Crystals with the rock-salt structure: Young's modulus and lattice parameter a from calculation

Using UPET at the PET-OMAD-S level, the Young's modulus and lattice parameter a were worked out for 11 crystals with the rock-salt structure, as the table shows. The column of mean atomic masses derived from the formulas, not from the calculations.

| crystal | Young's modulus (GPa) | mean atomic mass (u) | a (Å) |
|---|---|---|---|
| LuS | 86.38 | 104 | 5.3144 |
| TaC | 400.94 | 96 | 4.4401 |
| BN | 821.84 | 12 | 3.4826 |
| RbH | 22.69 | 43 | 5.9333 |
| TiSi | 81.56 | 38 | 5.0266 |
| YTe | 58.50 | 108 | 6.0694 |
| SnSe | 59.76 | 99 | 5.9464 |
| ScSe | 109.51 | 62 | 5.3960 |
| GeS | 93.81 | 52 | 5.3404 |
| HfB | 268.25 | 95 | 4.7939 |
| MgSe | 103.77 | 52 | 5.4465 |

Where the Young's modulus was higher, the lattice parameter a was usually smaller. The tendency did not hold for ScSe and TiSi. Although ScSe had the higher Young's modulus, 109.51 GPa against 81.56 GPa, its lattice parameter a was larger (5.3960 Å against 5.0266 Å). The highest Young's modulus belonged to BN (821.84 GPa), the lowest to RbH (22.69 GPa).